MACE 0.3.16 calculations at the MACE-MPA-0 level provide the minimum optical phonon frequency, elastic constant C44, elastic constant C33 and bulk modulus listed here for 7 crystals that contain nitrogen.

| crystal | structure | min. optical phonon at Γ (cm⁻¹) | C44 (GPa) | C33 (GPa) | bulk modulus (GPa) |
|---|---|---|---|---|---|
| YScN2 | P4/nmm | 104.40 | 140.3 | 342 | 177.78 |
| V3Al2MoN2 | P3m1 | 84.12 | 107.4 | 348 | 211.24 |
| RuMoN2 | P-3m1 | -183.64 | 103.1 | 580 | 299.73 |
| Hf2Ti2VN5 | I4/mmm | 91.05 | 89.0 | 384 | 244.92 |
| Ti4In2NO | P-3m1 | 61.98 | 69.3 | 269 | 137.49 |
| AlGaIn5N7 | R3m | 41.75 | 45.7 | 251 | 124.47 |
| Ni3Sn2IN | R3m | 29.32 | 25.8 | 148 | 56.17 |

Where the elastic constant C44 is higher, the bulk modulus tends to be higher too. One exception is YScN2: its elastic constant C44 is higher than that of RuMoN2 (140.3 GPa against 103.1 GPa), yet its bulk modulus is lower (177.78 GPa against 299.73 GPa). The highest elastic constant C44 in the table belongs to YScN2 (140.3 GPa), the lowest to Ni3Sn2IN (25.8 GPa). In the phonon table, negative frequencies stand for imaginary ones, which indicates that the structure is not stable in this form.